Calculated values of density of states near the Fermi level, change in volume per atom and distance to the site's neighbours follow for 10 point defects in crystals that contain sulfur. Method: optB88-vdW. Program: CP2K 2026.2.

| crystal | crystal structure | defect | DOS within 0.4 eV of the Fermi level (states/eV per atom) | change in volume (%) | mean distance to neighbours (Å) |
|---|---|---|---|---|---|
| TaWS4 | P-6m2 | Nb-doped, cell of 24 atoms | 0.4 | 1.17 | 2.4851 |
| TaNbTe2SeS | P3m1 | N-doped, cell of 36 atoms | 0.7 | −0.72 | 2.0482 |
| TaWSeS3 | P3m1 | 16.7% Sb | 0.3 | 3.84 | 3.0276 |
| Sn2TeS3 | P3m1 | Cl-doped, cell of 24 atoms | 0.4 | 1.29 | 2.8850 |
| PtSeS | P3m1 | 8.33% P | 0.2 | −1.58 | 2.4180 |
| HfWTe3S | P3m1 | Ta-doped, cell of 24 atoms | 0.5 | −1.39 | 2.5259 |
| ReSnS4 | P-6m2 | Br-doped, cell of 24 atoms | 0.5 | 2.00 | 2.7838 |
| TaMoS4 | P-6m2 | 6.25% As | 0.4 | 0.93 | 2.6455 |
| NbWTe2S2 | P-6m2 | In-doped, cell of 24 atoms | 0.7 | 4.15 | 2.6745 |
| NbSn2Se3S3 | P3m1 | Te-doped, cell of 36 atoms | 0.3 | 1.18 | 2.8727 |

The change in volume per atom of In-doped NbWTe2S2 is the largest in the set (4.15 %). The change in volume per atom of PtSeS with 8.33% P is the smallest (−1.58 %). Sorting by change in volume per atom roughly sorts by distance to the site's neighbours too. A larger change in volume per atom mostly means a larger distance to the site's neighbours. In-doped NbWTe2S2 and Cl-doped Sn2TeS3 do not fit. With 4.15 % against 1.29 %, In-doped NbWTe2S2 has the larger change in volume per atom. Its distance to the site's neighbours, 2.6745 Å, is nonetheless smaller than that of Cl-doped Sn2TeS3, 2.8850 Å.